Below are the change in volume per atom and substitution energy of 7 point defects in crystals that contain sulfur, obtained from PET-OMAD-S+D3(BJ) calculations in UPET.

| crystal | crystal structure | defect | change in volume (%) | substitution energy (eV) |
|---|---|---|---|---|
| MgSnSeS | R3m | Ag-doped, cell of 28 atoms | -0.489 | 2.40 |
| Mg2SeS | R3m | Br-doped, cell of 32 atoms | 1.004 | 0.20 |
| Cd4Hg2SeS5 | Cm | Te-doped, cell of 36 atoms | 1.744 | 0.83 |
| MoSeS | P-6m2 | As-doped, cell of 24 atoms | 0.503 | 1.55 |
| Bi2Sb2Se3S3 | R3m | As-doped, cell of 30 atoms | -0.927 | 1.08 |
| Zn3Hg2S5 | R3m | N-doped, cell of 30 atoms | -3.531 | 2.90 |
| Zn6Se5S | Cm | N-doped, cell of 24 atoms | -5.133 | 2.06 |

The change in volume per atom broadly decreases as the substitution energy increases across the table. Ag-doped MgSnSeS is an exception: its substitution energy is higher than that of As-doped Bi2Sb2Se3S3 (2.40 eV against 1.08 eV), yet its change in volume per atom is larger (-0.489 % against -0.927 %). N-doped Zn3Hg2S5 has the highest substitution energy in the table, at 2.90 eV, and Br-doped Mg2SeS the lowest, at 0.20 eV. Each defect is neutral, and its energy counts atoms as exchanged with the pure elements.